## Minimum optical phonon frequency, mean nearest-neighbour distance and basal-plane phonon-limited resistivity at 300 K of crystals of two elements

Using r2SCAN as implemented in the unnamed code, we obtain the minimum optical phonon frequency, mean nearest-neighbour distance and basal-plane phonon-limited resistivity at 300 K of 11 crystals of two elements, shown in the table.

| crystal | structure | min. optical phonon at Γ (cm⁻¹) | mean nearest-neighbour distance (Å) | basal-plane phonon-limited resistivity at 300 K (μΩ cm) |
|---|---|---|---|---|
| Cu2Ru | CdI2 type | 105.3 | 2.55 | 12.86 |
| Ti2Cu | I4/mmm | 165.4 | 2.69 | 25.04 |
| NbSi2 | I4/mmm | 257.3 | 2.68 | 11.05 |
| WMo2 | P-3m1 | 182.3 | 2.73 | 5.64 |
| CuPd2 | I4/mmm | 121.0 | 2.62 | 5.13 |
| MgZr3 | I4/mmm | 104.8 | 3.14 | 67.72 |
| Ni4Mo | I4/m | 203.9 | 2.51 | 38.75 |
| TaSi2 | I4/mmm | 272.2 | 2.67 | 8.99 |
| Nb2Mo3 | I4/mmm | 109.5 | 2.75 | 4.99 |
| TaMo2 | P-3m1 | 166.2 | 2.75 | 4.97 |
| RhRu3 | P-6m2 | 124.7 | 2.63 | 7.94 |

Knowing the basal-plane phonon-limited resistivity at 300 K of a crystal here says little about its mean nearest-neighbour distance. The highest basal-plane phonon-limited resistivity at 300 K belongs to MgZr3, with 67.72 μΩ cm. At the other end, the basal-plane phonon-limited resistivity at 300 K of TaMo2 is lowest, with 4.97 μΩ cm.